This table gives 13 crystals that contain bismuth with their minimum optical phonon frequency, volume per atom and bulk modulus, calculated in the unnamed plane-wave code with PBEsol.

```json
[
  {"crystal": "CaCuBi (half-Heusler)", "min. optical phonon at Γ (cm⁻¹)": 128.2, "volume per atom (Å³)": 23.71, "bulk modulus (GPa)": 55},
  {"crystal": "CrBiO3 (R32)", "min. optical phonon at Γ (cm⁻¹)": 80.5, "volume per atom (Å³)": 12.64, "bulk modulus (GPa)": 153},
  {"crystal": "Th2BiIO2 (P4mm)", "min. optical phonon at Γ (cm⁻¹)": 74.0, "volume per atom (Å³)": 21.98, "bulk modulus (GPa)": 69},
  {"crystal": "Ca6PbBiN2 (Fm-3m)", "min. optical phonon at Γ (cm⁻¹)": 70.1, "volume per atom (Å³)": 22.83, "bulk modulus (GPa)": 57},
  {"crystal": "Sr2Ca2BiSbO (I4mm)", "min. optical phonon at Γ (cm⁻¹)": 63.2, "volume per atom (Å³)": 27.40, "bulk modulus (GPa)": 47},
  {"crystal": "K2BiSbTe4 (C2/m)", "min. optical phonon at Γ (cm⁻¹)": 44.8, "volume per atom (Å³)": 35.32, "bulk modulus (GPa)": 28},
  {"crystal": "ZnSnBiP (I2_12_12_1)", "min. optical phonon at Γ (cm⁻¹)": 43.7, "volume per atom (Å³)": 27.55, "bulk modulus (GPa)": 53},
  {"crystal": "CuBiPCl (Pmn2_1)", "min. optical phonon at Γ (cm⁻¹)": 37.6, "volume per atom (Å³)": 22.07, "bulk modulus (GPa)": 46},
  {"crystal": "Li4Ag2PbBi (R3m)", "min. optical phonon at Γ (cm⁻¹)": 36.9, "volume per atom (Å³)": 18.59, "bulk modulus (GPa)": 46},
  {"crystal": "Pt2Bi3 (P6_3/mmc)", "min. optical phonon at Γ (cm⁻¹)": 27.2, "volume per atom (Å³)": 24.47, "bulk modulus (GPa)": 107},
  {"crystal": "Al2InBiAs2 (P3m1)", "min. optical phonon at Γ (cm⁻¹)": 22.9, "volume per atom (Å³)": 27.23, "bulk modulus (GPa)": 50},
  {"crystal": "KBiF4 (Cmmm)", "min. optical phonon at Γ (cm⁻¹)": -48.4, "volume per atom (Å³)": 20.37, "bulk modulus (GPa)": 30},
  {"crystal": "InBiF4 (Cmmm)", "min. optical phonon at Γ (cm⁻¹)": -63.6, "volume per atom (Å³)": 21.22, "bulk modulus (GPa)": 30}
]
```

Here bulk modulus says little about volume per atom. K2BiSbTe4 has the largest volume per atom at 35.32 Å³. CrBiO3 has the smallest volume per atom at 12.64 Å³. Negative frequencies in the table stand for imaginary modes, so the structure is not stable in this form.